# Mean nearest-neighbour distance and Fermi velocity of crystals that contain ruthenium

Using rev-vdW-DF2 in CP2K 2026.2, we computed the mean nearest-neighbour distance and Fermi velocity of 12 crystals that contain ruthenium. The table summarizes what came out.

```
crystal                mean nearest-neighbour distance (Å)  mean Fermi velocity (×10⁵ m/s)
ZrRu (CsCl type)                                     2.826                           6.805
Ta3Ru (Fm-3m)                                        2.785                           5.067
NbRu (CsCl type)                                     2.746                           3.364
RuMo (WC type)                                       2.735                           5.034
NiRu3 (Pmm2)                                         2.590                           3.495
AlRu (NiAs type)                                     2.580                           4.438
NbRuSi (half-Heusler)                                2.561                           3.192
HgRuP2 (R3m)                                         2.310                           3.760
TaRuN2 (P-6m2)                                       2.174                           2.621
BaRuN2 (R3m)                                         2.054                           2.720
RuPbN2 (R3m)                                         2.022                           2.395
CaRuN2 (R3m)                                         1.984                           2.862
```

In most rows, a larger mean nearest-neighbour distance is paired with a higher Fermi velocity. Treat this as a tendency, not a rule. When NbRu and AlRu are compared, the tendency is reversed: NbRu has the larger mean nearest-neighbour distance, 2.746 Å against 2.580 Å, yet its Fermi velocity is lower, 3.364 ×10⁵ m/s against 4.438 ×10⁵ m/s.